### Calculated band gaps of crystals that contain hafnium

For 8 crystals that contain hafnium, we calculated the band gaps with HSE06@PBE, using GPAW, and gathered the results in the table. The atomic positions and cell shapes come from an earlier relaxation with LDA. Mean atomic masses need no calculations of this kind, since the formula fixes them.

| crystal | structure | mean atomic mass (u) | band gap (eV) |
|---|---|---|---|
| ZrHf3S8 | C2/m | 73.60 | 1.187 |
| Hf3SnO8 | P-4m2 | 65.18 | 4.368 |
| Hf3Ge3N8 | C2 | 61.82 | 2.921 |
| HfSn3O8 | C2/m | 55.22 | 3.962 |
| HfGeO4 | Cmmm | 52.52 | 3.559 |
| Ca2HfSnO6 | P2_1/c | 47.34 | 6.420 |
| HfSiSnO6 | P2 | 46.81 | 5.369 |
| HfSiO4 | I-4m2 | 45.10 | 5.861 |

There is a clear tendency here for a larger band gap to come with a lower mean atomic mass. The trend does not hold for Hf3SnO8 and HfGeO4. With 4.368 eV against 3.559 eV, Hf3SnO8 is the one whose band gap is larger, but its mean atomic mass is higher (65.18 u against 52.52 u). Of all the crystals here, Ca2HfSnO6 has the largest band gap (6.420 eV) and ZrHf3S8 the smallest (1.187 eV).